Table entries give the band gap, ionisation energy and electron affinity for 13 films that contain zirconium. These values come from PBE0@PBE calculations carried out in GPAW 26.7.0. Each crystal structure had first been relaxed using PBEsol.

```
crystal         crystal structure                     film  band gap (eV)  ionisation energy (eV)  electron affinity (eV)
ZrSiC2(11-20)              P6_3mc                    8.2 Å           2.33                     4.4                    2.05
ZrS2(010)                  P2_1/c                    9.5 Å           2.43                     5.0                    2.53
ZrGeSeO3(001)                   –  10 Å, Se at the surface           2.00                     5.6                    3.55
Zr4HfO10(100)                I4/m                    8.0 Å           3.13                     5.6                    2.45
BaSrZr2O6(100)              I-42m                    5.8 Å           5.81                     6.6                    0.83
Zr3Se2O4(001)                   –   8 Å, Se at the surface           2.57                     6.7                    4.15
Ca2ZrSnS6(010)             P2_1/c                    7.0 Å           2.89                     6.9                    3.98
ZrGeSO3(001)                    –   10 Å, S at the surface           3.04                     7.0                    3.91
ZrHfO4(110)                I4_1/a                    7.1 Å           6.31                     7.4                    1.08
Zr3S2O4(100)                    –    8 Å, S at the surface           3.23                     7.5                    4.31
ZrO2(100)                       –    8 Å, O at the surface           6.26                     9.0                    2.70
ZrGeO4(001)                I4_1/a                    5.3 Å           6.36                     9.1                    2.72
ZrSiO4(100)              I4_1/amd                    9.9 Å           7.08                     9.1                    2.02
```

Crystals with a higher ionisation energy tend to have a larger band gap as well. The tendency does not hold for ZrGeSO3(001) and BaSrZr2O6(100). Of the two, ZrGeSO3(001) has the higher ionisation energy, at 7.0 eV compared with 6.6 eV. Its band gap, however, is smaller: 3.04 eV compared with 5.81 eV. The ionisation energy hardly separates ZrHfO4(110) (7.4 eV) from Zr3S2O4(100) (7.5 eV). The band gap does, with 6.31 eV against 3.23 eV.